## A table of Poisson's ratio and basal-plane thermal expansion coefficient at 300 K for crystals of space group P3m1

The Poisson's ratio and basal-plane thermal expansion coefficient at 300 K given below for 16 crystals of space group P3m1 come from calculations with PBEsol in VASP.

| crystal | Poisson's ratio | basal-plane thermal expansion coefficient at 300 K (×10⁻⁶/K) |
|---|---|---|
| GaInBP3 | 0.2722 | 8.0 |
| NaLi5Sb2 | 0.1975 | 24.8 |
| AlCuAg | 0.3525 | 19.8 |
| In4SbAs3 | 0.3054 | 4.4 |
| MgCdSeS | 0.3656 | 5.1 |
| Si2Sn | 0.2505 | 3.5 |
| Cd2TeS | 0.3686 | 6.5 |
| CaAlSiH | 0.2082 | 7.4 |
| Al2InAsP2 | 0.2799 | 2.9 |
| Al3SbP2 | 0.2777 | 3.1 |
| Ga2SbP | 0.2572 | 6.3 |
| Al3CoCu | 0.2262 | 11.3 |
| CdHgSeS | 0.3770 | 3.5 |
| MgZn2Te3 | 0.3208 | 7.6 |
| AlInSbP | 0.3017 | 4.3 |
| GaB2P3 | 0.2207 | 3.5 |

Across the table, the basal-plane thermal expansion coefficient at 300 K ranges from 2.9 ×10⁻⁶/K for Al2InAsP2 to 24.8 ×10⁻⁶/K for NaLi5Sb2. We see no clear connection between the Poisson's ratio and the basal-plane thermal expansion coefficient at 300 K among these crystals.